### Single layers: effective electron mass, effective hole mass and band gap

This section collects effective electron mass, effective hole mass and band gap for 9 single layers. All values are my own LDA results from SIESTA. The geometries come from a prior relaxation with r2SCAN+D3(BJ).

| crystal | electron mass (mₑ) | hole mass (mₑ) | band gap (eV) |
|---|---|---|---|
| GaInSe2 | 0.1 | 3.23 | 1.5 |
| Ga3In3Te2Se4 | 0.2 | 0.26 | 1.3 |
| Sb4Se3S3 | 0.2 | 0.36 | 1.0 |
| WMoSeS3 | 0.4 | 2.59 | 1.7 |
| GaTeCl | 0.3 | 0.32 | 2.4 |
| PtSn2S6 | 0.7 | 0.50 | 1.4 |
| W4Se7S | 0.4 | 0.46 | 1.6 |
| GaIn3Te4 | 0.2 | 3.02 | 1.4 |
| SnSeS | 0.3 | 0.95 | 0.9 |

At the top end of effective hole mass is GaInSe2 with 3.23 mₑ. At the bottom end is Ga3In3Te2Se4 with 0.26 mₑ. Sorting by effective electron mass does not bring the effective hole mass into any clear order.